# Effective electron mass and minimum direct gap across crystals of four elements

Here are the effective electron mass and minimum direct gap of 10 crystals of four elements, as obtained from PBE calculations with CP2K 2026.2.

| crystal | structure | electron mass (mₑ) | minimum direct gap (eV) |
|---|---|---|---|
| ZrAg2PbTe4 | Cmm2 | 1.4 | 1.1 |
| Rb2CaSnBr6 | P4/mmm | 0.2 | 1.3 |
| Li4SiGeSe6 | Cm | 0.7 | 1.8 |
| Ba2Zr2N3F3 | P-4m2 | 0.5 | 1.8 |
| Ba2Ti3PbO9 | P4/mmm | 0.6 | 1.9 |
| Sr3HfTi2O9 | P4/mmm | 0.7 | 2.2 |
| Y3Al2GaO9 | P-3m1 | 0.5 | 3.1 |
| TaInSi2O8 | I-4m2 | 1.5 | 3.8 |
| CaSc2ZrO6 | R3 | 2.6 | 4.4 |
| Ba2ZrSi2O8 | P4bm | 0.5 | 4.6 |

There is no clear trend between the minimum direct gap and the effective electron mass here.

Not all of these crystals are necessarily possible to make, and calculations like these cannot decide that. Some exist only on paper.